**Calculated transverse speed of sound, elastic constant C12, longitudinal speed of sound and elastic constant C44 for crystals that contain tin**

I ran SevenNet-l3i5 calculations in SevenNet 0.13.0 on 9 crystals that contain tin to get their transverse speed of sound, elastic constant C12, longitudinal speed of sound and elastic constant C44. The table gives the results.

```
crystal        structure  transverse speed of sound (km/s)  C12 (GPa)  longitudinal speed of sound (km/s)  C44 (GPa)
PtSn           CsCl type                             0.304        114                                 3.0          1
HgGeSnO              R3m                             1.280         32                                 2.9         13
GeSnPbC             P3m1                             1.375         44                                 3.0          7
ThPtSn      half-Heusler                             1.471         78                                 3.4         21
Mg2GeSnSe6            R3                             1.734         50                                 3.9         11
MgSnAs2             P3m1                             1.830         39                                 3.9         12
Cd2SiSnP4            I-4                             2.353         47                                 4.6         30
V2SnC           P6_3/mmc                             2.595        130                                 5.6         45
SiSnC2            P6_3mc                             4.114        113                                 7.2         80
```

In this set the longitudinal speed of sound is lowest for HgGeSnO (2.9 km/s) and highest for SiSnC2 (7.2 km/s). I see the transverse speed of sound and the longitudinal speed of sound rising together in most cases: a crystal with a higher transverse speed of sound usually has a higher longitudinal speed of sound. An exception I find is HgGeSnO, whose transverse speed of sound (1.280 km/s) is higher than that of PtSn (0.304 km/s) while its longitudinal speed of sound (2.9 km/s) is lower than that of PtSn (3.0 km/s). For the 3 entries that contain carbon, the mean longitudinal speed of sound comes to 5.3 km/s, compared with 3.6 km/s for all others.